**Effective hole mass, band gap and formation energy of crystals that contain indium**

All values in the following table come from r2SCAN+SOC calculations in the unnamed code and give the effective hole mass, band gap and formation energy of 8 crystals that contain indium.

```
crystal        structure  hole mass (mₑ)  band gap (eV)  formation energy (eV/atom)
ZrIn2F6             C2/m             0.9          2.919                      −3.041
Sc3In2N5            Immm             0.6          1.406                      −1.246
InBN2                R3m             0.4          1.164                       0.062
ScIn2BN4            P3m1             0.5          0.949                      −0.394
InCu2BSe4            I-4             0.3          0.907                      −0.344
Al2InSb2As            Cm             0.1          0.869                      −0.334
Ga5In3N8            P3m1             0.5          0.741                      −0.366
Zn3In3As2PTe3         Cm             0.2          0.535                      −0.464
```

There is a general tendency for the effective hole mass to be larger in crystals whose band gap is larger, with some exceptions. The tendency does not hold for InCu2BSe4 and Ga5In3N8. Although the band gap of InCu2BSe4 is larger (0.907 eV against 0.741 eV), its effective hole mass is smaller than that of Ga5In3N8 (0.3 mₑ against 0.5 mₑ). The largest effective hole mass in the table belongs to ZrIn2F6 (0.9 mₑ), and the smallest to Al2InSb2As (0.1 mₑ).